This table holds calculated density and mean nearest-neighbour distance for 14 crystals that contain arsenic. The method is BLYP, the program VASP. Mean atomic masses are taken from the formulas, not from the calculations. Calculations of this kind do not show whether all these crystals can be made. Some exist only on paper.

| crystal | density (g/cm³) | mean atomic mass (u) | mean nearest-neighbour distance (Å) |
|---|---|---|---|
| WSiAs (P4/nmm) | 9.53 | 96 | 2.625 |
| TaSiAs (P4/nmm) | 9.11 | 95 | 2.666 |
| NbSiAs (P4/nmm) | 6.27 | 65 | 2.665 |
| LaAs (rock salt) | 5.67 | 107 | 3.152 |
| BAs (zinc blende) | 4.90 | 43 | 2.114 |
| Ga4SbAs3 (P-43m) | 4.82 | 78 | 2.584 |
| GaAs (zinc blende) | 4.75 | 72 | 2.542 |
| Sr2Ti2As2OF2 (I4/mmm) | 4.64 | 53 | 2.416 |
| LiZnAs (half-Heusler) | 4.34 | 49 | 2.636 |
| B2AsP (P-4m2) | 3.99 | 32 | 2.032 |
| Li2Zn2AsP (P-4m2) | 3.91 | 42 | 2.571 |
| Al4SbAs3 (P-43m) | 3.60 | 57 | 2.559 |
| NaBeAs (P6_3/mmc) | 2.99 | 36 | 2.552 |
| RbCa2AsSe (I-4m2) | 2.47 | 64 | 2.971 |

At 3.152 Å, the mean nearest-neighbour distance of LaAs is the largest in the table. At 2.032 Å, that of B2AsP is the smallest. As a rule, where the mean atomic mass is higher, the mean nearest-neighbour distance is larger too. One exception is GaAs. Its mean atomic mass is higher than that of LiZnAs, 72 u against 49 u, but its mean nearest-neighbour distance is smaller, 2.542 Å against 2.636 Å.